### Properties of crystals that contain strontium: Fermi velocities

For 8 crystals that contain strontium, the Fermi velocities were calculated with PBE, using CP2K, and are collected in the table. No calculation is involved in the mean atomic mass, which is fixed by the formula.

| crystal | structure | mean atomic mass (u) | mean Fermi velocity (×10⁵ m/s) |
|---|---|---|---|
| SrMnSO | Pmmm | 48 | 4.624 |
| SrMg | CsCl type | 56 | 4.843 |
| SrLi | CsCl type | 47 | 5.052 |
| SrGa2 | P6/mmm | 76 | 5.319 |
| SrCuSO | Pmmm | 50 | 5.374 |
| SrInP | P-6m2 | 78 | 5.476 |
| SrZrAs2 | R-3m | 82 | 5.588 |
| SrAlGe | P-6m2 | 62 | 6.149 |

In general, the mean atomic mass is higher where the Fermi velocity is higher. One exception is given by SrAlGe and SrInP, with values of Fermi velocity of 6.149 ×10⁵ m/s and 5.476 ×10⁵ m/s and values of mean atomic mass of 62 u and 78 u. Here the crystal with the higher Fermi velocity, SrAlGe, has the lower mean atomic mass.